The values in the table below are the densities of states near the Fermi level of 12 crystals that contain indium, calculated with LDA (VWN) using FLEUR. The crystal structures themselves had been relaxed beforehand with rev-vdW-DF2. I included the mean atomic mass, though it comes from the formula alone and not from the calculations.

```
crystal     structure  DOS within 0.2 eV of the Fermi level (states/eV per atom)  mean atomic mass (u)
ScInPI           P4mm                                                      0.105                  79.4
InPbTe           R-3m                                                      0.226                 149.9
InAuB2C2        P-3m1                                                      0.244                  59.6
GaInSbCl         P3m1                                                      0.283                  85.4
GaInGe2Te5        R3m                                                      0.296                 107.5
InBSb2           Pmma                                                      0.320                  92.3
GaInBiCl         P3m1                                                      0.335                 107.2
In2SnTe4         R-3m                                                      0.356                 122.7
In2PN           P-3m1                                                      0.409                  68.7
In4Se3           R-3m                                                      0.439                  99.5
InPbSe           R-3m                                                      0.444                 133.7
In4Se2SI           Cm                                                      0.475                  97.0
```

I looked for a link between the density of states near the Fermi level and the mean atomic mass, but within this table there is none that stands out. The 3 crystals that contain selenium have a mean density of states near the Fermi level of 0.453 states/eV per atom, while the others average 0.286 states/eV per atom. Of all the crystals in the table, In4Se2SI has the highest density of states near the Fermi level, at 0.475 states/eV per atom, while ScInPI has the lowest, at 0.105 states/eV per atom.